## Mean nearest-neighbour distance, surface energy and work function of films with (10-10) faces

The following table reports the mean nearest-neighbour distance, surface energy and work function of 6 films with (10-10) faces. All values were computed at the r2SCAN+D3(BJ)-ATM level with the unnamed code.

```
crystal,crystal structure,film,mean nearest-neighbour distance (Å),surface energy (J/m²),work function (eV)
Ir3W(10-10),P6_3/mmc,14.3 Å,2.6778,3.5,5.08
Ru2B3(10-10),P6_3/mmc,7.5 Å,1.9935,2.9,5.03
MoN(10-10),P6_3/mmc,9.8 Å,2.1193,2.4,4.80
Al3Pt2(10-10),P-3m1,14.6 Å,2.4816,2.3,4.68
CuPd3Sn4(10-10),P-3m1,7.1 Å,2.6175,1.2,4.23
NbS(10-10),NiAs type,11.3 Å,2.4451,1.1,4.07
```

Sorting the crystals by work function or by surface energy gives the identical sequence. Among the crystals considered, Ir3W(10-10) has the highest surface energy (3.5 J/m²) and NbS(10-10) the lowest (1.1 J/m²).